This screening covered 10 crystals that contain potassium. Their volume per atom, maximum zone-centre phonon frequency without LO shift, minimum optical phonon frequency and effective electron mass were computed with PBEsol in VASP 6.6.1 and are collected in the table.

| crystal | structure | volume per atom (Å³) | max. phonon at Γ, no LO shift (cm⁻¹) | min. optical phonon at Γ (cm⁻¹) | electron mass (mₑ) |
|---|---|---|---|---|---|
| KLiTa2O6 | R32 | 12.00 | 931 | -155 | 0.481 |
| K5CuSb2 | R-3m | 34.95 | 242 | 37 | 0.188 |
| K4BeAs2 | R-3m | 33.57 | 778 | 40 | 0.259 |
| RbKS | P4/nmm | 32.64 | 198 | 42 | 0.305 |
| Rb2KVO8 | I-42m | 15.18 | 958 | 46 | 3.476 |
| K2PtC2 | P-3m1 | 23.44 | 1795 | 54 | 0.237 |
| KIO4 | I4_1/a | 17.11 | 825 | 64 | 0.680 |
| KMgHBr2 | Pmmm | 22.77 | 1340 | 69 | 0.372 |
| KPH2SeO3 | Cm | 14.74 | 2296 | 78 | 0.428 |
| KMgP | P4/nmm | 24.52 | 341 | 107 | 0.199 |

K5CuSb2 has the largest volume per atom in the set, at 34.95 Å³, while the smallest volume per atom belongs to KLiTa2O6, at 12.00 Å³. On the whole, the larger the volume per atom, the smaller the effective electron mass. Compare K4BeAs2 and KMgP. The volume per atom of K4BeAs2 (33.57 Å³) is larger than that of KMgP (24.52 Å³), but the effective electron mass of K4BeAs2 (0.259 mₑ) is larger than that of KMgP (0.199 mₑ). The tendency fails for RbKS and K2PtC2 as well. Although RbKS is the one with the larger volume per atom, at 32.64 Å³ versus 23.44 Å³, its effective electron mass of 0.305 mₑ is larger than the 0.237 mₑ of K2PtC2.

The phonon frequencies below include negative numbers. These are the usual way of writing imaginary frequencies, and their presence means that this form of the structure is not stable.